Table of volume per atom and effective electron mass for crystals of four elements

The volume per atom and effective electron mass in this table rest on calculations with PBE in Quantum ESPRESSO and cover 10 crystals of four elements.

<table>
<tr><th>crystal</th><th>structure</th><th>volume per atom (Å³)</th><th>electron mass (mₑ)</th></tr>
<tr><td>Sr2MgWO6</td><td>I4/m</td><td>12.7</td><td>1.24</td></tr>
<tr><td>Cs2CaHgF6</td><td>Fm-3m</td><td>19.8</td><td>0.73</td></tr>
<tr><td>LiPd2AsO4</td><td>P4/nmm</td><td>13.0</td><td>0.56</td></tr>
<tr><td>Mg2HfTiO6</td><td>P4mm</td><td>13.6</td><td>0.50</td></tr>
<tr><td>Sc4GaInN6</td><td>Pmmn</td><td>11.5</td><td>0.41</td></tr>
<tr><td>Si6GeSnO16</td><td>Fmmm</td><td>8.8</td><td>0.37</td></tr>
<tr><td>Sr2HfSnO6</td><td>Fm-3m</td><td>14.1</td><td>0.34</td></tr>
<tr><td>CsRbLi4I6</td><td>C2/m</td><td>37.3</td><td>0.32</td></tr>
<tr><td>Al2InBN4</td><td>P3m1</td><td>10.8</td><td>0.30</td></tr>
<tr><td>AlGaInN3</td><td>Cm</td><td>12.7</td><td>0.15</td></tr>
</table>

No crystal here exceeds Sr2MgWO6 in effective electron mass (1.24 mₑ), and none falls below AlGaInN3 (0.15 mₑ). In these crystals, the volume per atom does not follow the effective electron mass in any clear way. A mean effective electron mass of 0.29 mₑ holds for the 3 crystals that contain indium, against 0.58 mₑ for the rest.